This table collects calculated values of ionisation energy, band gap and electron affinity for 10 films that contain oxygen. The calculations used HSE06 as implemented in the unnamed code. A separate relaxation with LDA supplied the crystal structures.

| crystal | crystal structure | film | ionisation energy (eV) | band gap (eV) | electron affinity (eV) |
|---|---|---|---|---|---|
| LuTaO4(010) | Pc | 15.1 Å | 8.4 | 5.4 | 3.0 |
| CaMoO4(001) | I4_1/a | 8.3 Å | 8.5 | 4.9 | 3.6 |
| LaYO3(001) | C2/m | 5.7 Å | 5.7 | 4.5 | 1.2 |
| Sr2HfSnO6(100) | I4/m | 11.3 Å | 7.1 | 4.4 | 2.6 |
| La2YScO6(010) | Cm | 3.7 Å | 5.3 | 4.2 | 1.1 |
| ScInO3(0001) | R-3 | 4.7 Å | 6.1 | 3.6 | 2.5 |
| ZrTi3O8(100) | Cmmm | 9.7 Å | 8.4 | 3.1 | 5.3 |
| Ga2O3(001) | C2/m | 22.3 Å | 7.9 | 3.0 | 4.8 |
| TiO2(110) | rutile | 9.6 Å | 8.5 | 3.0 | 5.5 |
| CdO(10-10) | wurtzite | 15.5 Å | 6.3 | 1.2 | 5.1 |

Crystals with a larger electron affinity tend to have a higher ionisation energy as well. One exception is CdO(10-10). Its electron affinity of 5.1 eV exceeds the 3.0 eV of LuTaO4(010), but its ionisation energy (6.3 eV) is lower than that of LuTaO4(010) (8.4 eV).